## Worked example: density of states near the Fermi level and net spin moment per atom for crystals of space group P4/mmm

Below are 6 crystals of space group P4/mmm. Their density of states near the Fermi level and net spin moment per atom were computed at the PBE level with PySCF. The geometries used here come from an earlier relaxation with PBEsol. The calculations do not produce the mean atomic mass. That value is fixed by the composition of each crystal.

```
crystal,DOS within 0.2 eV of the Fermi level (states/eV per atom),net moment per atom (μB),mean atomic mass (u)
FeNi,0.59,1.64,57
Sr2VBiO6,0.17,0.09,53
La2AlRuO6,0.33,0.04,50
Sr2VSbO6,0.24,0.15,44
SrFeSiO2,0.48,0.51,41
SrFeCO2,0.32,0.34,37
```

A tendency appears when we sort by the density of states near the Fermi level. As the density of states near the Fermi level becomes higher, the net spin moment per atom mostly becomes larger. An example against the trend is La2AlRuO6 compared with Sr2VSbO6. With 0.33 states/eV per atom against 0.24 states/eV per atom, La2AlRuO6 has the higher density of states near the Fermi level. Its net spin moment per atom, however, is smaller: 0.04 μB against 0.15 μB. Split the table into two groups. The 3 crystals that contain iron have a mean net spin moment per atom of 0.83 μB. The others have a mean of 0.09 μB.